# Silicon vacancies: computed defect formation energy and maximum atomic spin moment

The table below lists defect formation energy and maximum atomic spin moment for 10 silicon vacancies, all calculated with PBE in VASP.

```
crystal	crystal structure	defect	defect formation energy (eV)	max. spin moment of an atom (μB)
Si3Ge5	P3m1	Si vacancy (site 2 of 3), cell of 31 atoms	2.1	0.0
CoCu2SiS4	I-42m	Si vacancy, cell of 31 atoms	2.8	2.1
FeSi	P2_13	Si vacancy, cell of 31 atoms	2.9	1.1
V3Co2NiSi3	P3m1	Si vacancy (next to 1 Co and 3 Ni), cell of 35 atoms	4.0	0.5
SiC	wurtzite	Si vacancy, cell of 47 atoms	7.2	0.2
Ni2SiO4	spinel	Si vacancy, cell of 27 atoms	7.3	1.5
Si2N2O	Cmc2_1	Si vacancy, cell of 29 atoms	12.6	0.6
SiGeO4	P2_12_12	Si vacancy, cell of 23 atoms	12.9	0.5
Y2Si2O7	C2/m	Si vacancy, cell of 32 atoms	15.3	0.8
Lu2Si2O7	C2/m	Si vacancy, cell of 32 atoms	15.5	0.7
```

For defect formation energy, the range runs from 2.1 eV for the Si vacancy in Si3Ge5 up to 15.5 eV for the Si vacancy in Lu2Si2O7. Knowing the defect formation energy of a crystal here tells you little about its maximum atomic spin moment. Averaged over the 5 crystals that contain oxygen, the defect formation energy is 12.7 eV. The others average 3.8 eV. All defects here are neutral. Energies refer to atoms exchanged with the pure elements.